For 6 crystals of three elements, the table gives the band gaps that WC calculations in SIESTA 5.4.2 yield. We use crystal structures that PBEsol relaxed beforehand. The calculations do not produce the mean atomic mass. It follows from the formula.

| crystal | structure | band gap (eV) | mean atomic mass (u) |
|---|---|---|---|
| Si2CN4 | Aea2 | 4.202 | 17.74 |
| LiVF3 | R-3 | 2.086 | 22.98 |
| LiNbO3 | R3c | 3.390 | 29.57 |
| Nb2AlC | P6_3/mmc | 0.000 | 56.20 |
| TaSiC2 | P6_3mc | 0.000 | 58.26 |
| CdSn3Se4 | R-3m | 0.000 | 98.05 |

In most cases, a crystal with a higher mean atomic mass shows a smaller band gap. The tendency does not hold for LiNbO3 and LiVF3. Although LiNbO3 has a higher mean atomic mass (29.57 u against 22.98 u), its band gap is larger than that of LiVF3 (3.390 eV against 2.086 eV).

As a rule, WC underestimates band gaps relative to measurement.